For 16 films that contain carbon, the density of states near the Fermi level and work function given here were calculated with LDA, using GPAW 26.7.0. The calculations start from structures that had been relaxed beforehand with r2SCAN.

```
crystal        crystal structure    film  DOS within 0.2 eV of the Fermi level (states/eV per atom)  work function (eV)
TaNbC(11-20)                P3m1   6.2 Å                                                       0.92                3.82
ZrHfC2(10-10)               R-3m   4.7 Å                                                       0.88                4.14
TaNbC2(11-20)              P-6m2   7.4 Å                                                       0.54                4.42
YNiC2(010)                  Amm2   6.7 Å                                                       0.53                4.58
YNi2B2C(100)              I4/mmm   7.0 Å                                                       0.50                4.36
W6C5(110)                   C2/m  13.1 Å                                                       0.41                4.61
WSiC2(11-20)                 R3m   9.3 Å                                                       0.40                4.87
Si4SnC(100)                 Imm2   5.4 Å                                                       0.38                5.01
ZrTa2C3(001)              I4/mmm  20.3 Å                                                       0.36                4.07
Ta2NbC3(001)                Cmcm   4.4 Å                                                       0.35                3.81
HfNbC2(110)               P4/mmm   4.5 Å                                                       0.33                3.55
TaC(001)               rock salt   8.9 Å                                                       0.31                3.95
YC2(001)                  I4/mmm   6.1 Å                                                       0.30                4.66
Hf2NbC3(001)              I4/mmm   6.8 Å                                                       0.29                3.83
Si6GeC(010)                   Cm   9.1 Å                                                       0.27                4.96
Si3C(11-20)                 P3m1   8.5 Å                                                       0.16                4.87
```

The work function does not follow the density of states near the Fermi level in any clear way here. At 0.92 states/eV per atom, the density of states near the Fermi level of TaNbC(11-20) is the highest listed here. The lowest value, 0.16 states/eV per atom, is that of Si3C(11-20).